Calculated distance to the site's neighbours and substitution energy of silicon-doped crystals that contain arsenic

In this table you will find 16 silicon-doped crystals that contain arsenic. I computed their distance to the site's neighbours and substitution energy with PET-MAD-S 1.6, running UPET.

| crystal | crystal structure | defect | mean distance to neighbours (Å) | substitution energy (eV) |
|---|---|---|---|---|
| Ga3AsP2 | Cmc2_1 | Si-doped, cell of 24 atoms | 2.331 | 0.834 |
| AlGa3SbAsP2 | Aem2 | Si-doped, cell of 32 atoms | 2.353 | 1.532 |
| Al4Ga2As5P | Cm | Si-doped, cell of 36 atoms | 2.393 | 1.982 |
| GaAlAs2 | Cm | Si-doped, cell of 36 atoms | 2.401 | 0.810 |
| Ga3AlAs4 | Pmm2 | Si-doped, cell of 32 atoms | 2.401 | 0.788 |
| AlAs | wurtzite | Si-doped, cell of 48 atoms | 2.404 | 2.165 |
| Al6SbAs4P | P3m1 | Si-doped, cell of 48 atoms | 2.405 | 2.061 |
| AlIn2As3 | I-4m2 | Si-doped, cell of 30 atoms | 2.419 | 1.278 |
| ZnSnAs2 | I-42d | Si-doped, cell of 32 atoms | 2.419 | 0.129 |
| Al3Ga2Sb2As3 | R3m | Si-doped, cell of 30 atoms | 2.444 | 1.581 |
| Al3InSb2AsP | Pmm2 | Si-doped, cell of 32 atoms | 2.463 | 1.566 |
| AlGaIn2As4 | P3m1 | Si-doped, cell of 32 atoms | 2.463 | 1.367 |
| Al2SbAs | R3m | Si-doped, cell of 28 atoms | 2.503 | 1.466 |
| GaIn2Sb2As | P3m1 | Si-doped, cell of 36 atoms | 2.512 | 0.785 |
| GaAs | NiAs type | Si-doped, cell of 36 atoms | 2.596 | 0.510 |
| SnAs | rock salt | Si-doped, cell of 32 atoms | 2.827 | 0.974 |

- The substitution energy ranges from 0.129 eV for Si-doped ZnSnAs2 up to 2.165 eV for Si-doped AlAs.
- A plot of distance to the site's neighbours against substitution energy for these crystals would show no clear trend.
- Of the crystals in the table, 11 contain aluminium. Their mean substitution energy is 1.509 eV, against 0.646 eV for the remaining ones.

I treat all defects as neutral, with energies referred to atoms exchanged with the pure elements.